I calculated the mean nearest-neighbour distance and density of 9 crystals of space group Pm that contain nitrogen with PET-MAD-S 1.6, using UPET, and collected the results in the table below. Note on the mean atomic mass: it is derived from the formula, not from the calculations.

| crystal | mean nearest-neighbour distance (Å) | mean atomic mass (u) | density (g/cm³) |
|---|---|---|---|
| Hf3Si3N8 | 1.8187 | 52.3 | 6.596 |
| ZrSn2N4 | 2.0432 | 55.0 | 5.522 |
| Al2Ga4In2As5N3 | 2.1442 | 61.2 | 5.391 |
| ZrHfSi3GeN8 | 1.8049 | 38.5 | 5.144 |
| ScGa2BN4 | 1.7826 | 31.4 | 4.990 |
| Sc2GaBN4 | 1.7931 | 28.3 | 4.048 |
| Si2GeN4 | 1.7495 | 26.4 | 3.981 |
| YAl3N4 | 1.9177 | 28.2 | 3.852 |
| Si3C3N8 | 1.5284 | 16.6 | 3.359 |

Crystals with a higher mean atomic mass mostly have a larger mean nearest-neighbour distance as well. This does not hold for ZrHfSi3GeN8 and YAl3N4: ZrHfSi3GeN8 has the higher mean atomic mass of the two, 38.5 u against 28.2 u, and still the smaller mean nearest-neighbour distance, 1.8049 Å against 1.9177 Å. In this table Al2Ga4In2As5N3 reaches the largest mean nearest-neighbour distance, 2.1442 Å, while Si3C3N8 has the smallest mean nearest-neighbour distance, 1.5284 Å.